Substitution energy and gap between filled and empty levels calculated for tin-doped crystals that contain tellurium

For 7 tin-doped crystals that contain tellurium, the substitution energy and gap between filled and empty levels are given in the following table. The values were obtained from calculations with r2SCAN in VASP 6.6.1.

| crystal | crystal structure | defect | substitution energy (eV) | gap between filled and empty levels (eV) |
|---|---|---|---|---|
| AlAgTe2 | I-42d | Sn-doped, cell of 32 atoms | 2.3 | 0.59 |
| ZnTe | zinc blende | Sn-doped, cell of 32 atoms | 1.9 | 0.84 |
| Ga2Ag2TeS3 | C2 | Sn-doped, cell of 32 atoms | 1.7 | 0.00 |
| GaTeCl | – | Sn-doped, sheet, cell of 36 atoms | 1.4 | 0.60 |
| Ga2Te5 | I4/m | Sn-doped, cell of 28 atoms | 1.1 | 0.00 |
| SrHfSb2Te2 | P4mm | Sn-doped, cell of 24 atoms | 0.4 | 0.00 |
| SiTe2 | – | Sn-doped, sheet, cell of 24 atoms | −0.1 | 1.53 |

The substitution energy ranges from −0.1 eV for Sn-doped SiTe2 to 2.3 eV for Sn-doped AlAgTe2. From these values, no clear connection between substitution energy and gap between filled and empty levels can be drawn. Here the defects carry no charge. Atoms are taken from or given to the pure elements when the energies are calculated.